**Tabulated band gaps of crystals of four elements**

The following table contains calculated values of the band gaps for 10 crystals of four elements. The calculations were performed in Elk 10.4.9 with revPBE. All crystal structures had been relaxed with PBE before the present calculations were made. Unlike the other columns, the mean atomic mass derives from the chemical formula alone.

```
crystal,structure,mean atomic mass (u),band gap (eV)
CoPb2TeO6,Fm-3m,70,0.00
Sc2NbVSi4,Pm,43,0.00
YSc2AlN4,C2/m,33,0.43
LaAgSO,P4/nmm,74,1.40
CoNiAuSn,Pmmm,108,0.00
Ca2Ag2SbAs,Pmm2,82,0.00
Sc2AlInN4,C2/m,36,1.64
In6Ni4CuAu,Immm,99,0.00
CsBa2AsCl2,P-6m2,92,1.27
SnPbBi2O6,R-3,84,1.82
```

Within this set of crystals, the mean atomic mass shows no evident dependence on the band gap.